**A table of density and lattice parameter a for crystals of space group P4/m that contain tin**

Below you will find 8 crystals of space group P4/m that contain tin. Their density and lattice parameter a were calculated with MACE-MPA-0, and MACE was the program used. Keep in mind that the mean atomic mass needs no calculation of this kind, since the formula already fixes it.

| crystal | density (g/cm³) | mean atomic mass (u) | a (Å) |
|---|---|---|---|
| Sr2TiSnO6 | 5.62 | 43.8 | 5.639 |
| Sr2ZrSnO6 | 5.67 | 48.1 | 5.788 |
| Sr2NbSnO6 | 5.83 | 48.3 | 5.755 |
| HfGe2SnO6 | 6.95 | 53.8 | 5.609 |
| Sr2HfSnO6 | 6.83 | 56.8 | 5.758 |
| HfSnPb2O6 | 9.53 | 80.8 | 5.791 |
| HfTi5Sn4 | 7.56 | 89.3 | 7.464 |
| Hf4AlNi4Sn | 11.02 | 109.4 | 7.029 |

The largest lattice parameter a belongs to HfTi5Sn4, at 7.464 Å. At the other end sits HfGe2SnO6, whose lattice parameter a of 5.609 Å is the smallest in the table. One trend stands out: when the mean atomic mass is higher, the lattice parameter a is in most cases larger too. Looking closely, HfGe2SnO6 and Sr2ZrSnO6 do not fit the pattern. The mean atomic mass is 53.8 u for HfGe2SnO6 and 48.1 u for Sr2ZrSnO6, while the lattice parameter a is 5.609 Å for HfGe2SnO6 and 5.788 Å for Sr2ZrSnO6, so the lattice parameter a of HfGe2SnO6 is smaller. No steady trend appears in Sr2TiSnO6 5.639 Å, Sr2ZrSnO6 5.788 Å, Sr2HfSnO6 5.758 Å. Going down the group for the one element that changes, the lattice parameter a goes up at some steps and down at others.